## Formation energy and volume per atom of crystals that contain titanium: calculated values

For 8 crystals that contain titanium, the formation energy and volume per atom were calculated with GPAW 26.7.0 at the r2SCAN level. The results are given in the table. The mean atomic mass is not a result of the calculations but follows directly from the chemical formula.

| crystal | formation energy (eV/atom) | volume per atom (Å³) | mean atomic mass (u) |
|---|---|---|---|
| TiCd (P4/nmm) | −0.084 | 18.648 | 80.1 |
| TiAlAu (P6_3/mmc) | −0.540 | 16.290 | 90.6 |
| ZrHfTi2Si4 (Pmmm) | −0.488 | 16.196 | 59.7 |
| Ti2Al6Mo (C222) | −0.172 | 16.115 | 39.3 |
| ZrHfTi2Si4Ge4 (C2) | −0.437 | 16.058 | 64.0 |
| TiGe4SnO12 (C2) | −1.993 | 13.234 | 36.1 |
| BaTiO3 (P4mm) | −3.373 | 13.104 | 46.6 |
| Ti2CN (Cmmm) | −1.515 | 9.830 | 30.4 |

Of all entries, TiCd has the largest volume per atom and Ti2CN the smallest, with 18.648 Å³ and 9.830 Å³ respectively. Crystals with a larger volume per atom tend to have a higher mean atomic mass as well. TiCd goes against this: its volume per atom is larger than that of TiAlAu (18.648 Å³ against 16.290 Å³), yet its mean atomic mass is lower (80.1 u against 90.6 u). Although Ti2Al6Mo and ZrHfTi2Si4Ge4 have almost equal volumes per atom (16.115 Å³ and 16.058 Å³), a clear difference in the mean atomic mass is found, with 39.3 u against 64.0 u.